The Fermi velocity and density of states near the Fermi level shown for these 12 crystals that contain manganese are calculated values, obtained with r2SCAN in VASP. The structures themselves come from an earlier relaxation with PBEsol. No calculation is behind the mean atomic mass. The formula of each crystal determines it.

| crystal | structure | mean Fermi velocity (×10⁵ m/s) | mean atomic mass (u) | DOS within 0.2 eV of the Fermi level (states/eV per atom) |
|---|---|---|---|---|
| MnSnBiN | P3m1 | 5.5 | 99.16 | 0.4 |
| MnZnTe2 | P-3m1 | 4.6 | 93.88 | 0.2 |
| MnNi2Pt | R-3m | 3.7 | 91.85 | 0.8 |
| MnCoTeSe | P3m1 | 4.2 | 80.11 | 0.4 |
| MnNi2Pd | R3m | 3.2 | 69.69 | 0.9 |
| MnFe2Pd | P3m1 | 2.8 | 68.26 | 0.9 |
| MnGaFeCo | F-43m | 2.3 | 59.86 | 1.0 |
| MnFeCo2 | P4mm | 3.3 | 57.16 | 0.7 |
| MnFe2Co | C2/m | 2.7 | 56.39 | 0.9 |
| MnFe3 | P-6m2 | 3.3 | 55.62 | 1.2 |
| Mn2PBr | R-3m | 3.6 | 55.19 | 0.5 |
| MnCrC2 | Amm2 | 3.8 | 32.74 | 0.4 |

MnZnTe2 has the lowest density of states near the Fermi level in the set, 0.2 states/eV per atom, while that of MnFe3 is the highest, at 1.2 states/eV per atom. Crystals with a higher density of states near the Fermi level tend to have a lower Fermi velocity.

MnFe3 and MnFe2Co do not fit the pattern. The density of states near the Fermi level of MnFe3, 1.2 states/eV per atom, is higher than that of MnFe2Co, 0.9 states/eV per atom, but its Fermi velocity is higher: 3.3 ×10⁵ m/s versus 2.7 ×10⁵ m/s. Splitting the table helps: the 5 entries that contain iron average 0.9 states/eV per atom in density of states near the Fermi level, the remaining ones 0.5 states/eV per atom. Whether every crystal here can actually be made is a question these calculations cannot answer, and some are known only on paper.